The following table gives the densities of states near the Fermi level for 6 crystals of two elements. The values are results of WC calculations run in FLEUR MaX-R8.1. Structural relaxation had been performed separately, with PBEsol, before the values reported here were computed. Unlike the other columns, the mean atomic mass is derived from the formula alone and not from the calculations.

| crystal | structure | mean atomic mass (u) | DOS within 0.2 eV of the Fermi level (states/eV per atom) |
|---|---|---|---|
| VAl | WC type | 39.0 | 0.70 |
| MnAu2 | I4/mmm | 149.6 | 0.31 |
| Al4Ru3 | Cm | 58.7 | 0.56 |
| Pd2Pt3 | C2/m | 159.6 | 1.78 |
| BaSi2 | CdI2 type | 64.5 | 0.36 |
| PdSb | NiAs type | 114.1 | 0.47 |

The density of states near the Fermi level ranges from 0.31 states/eV per atom for MnAu2 to 1.78 states/eV per atom for Pd2Pt3. The mean atomic mass and the density of states near the Fermi level do not appear to be related in any systematic way for these crystals.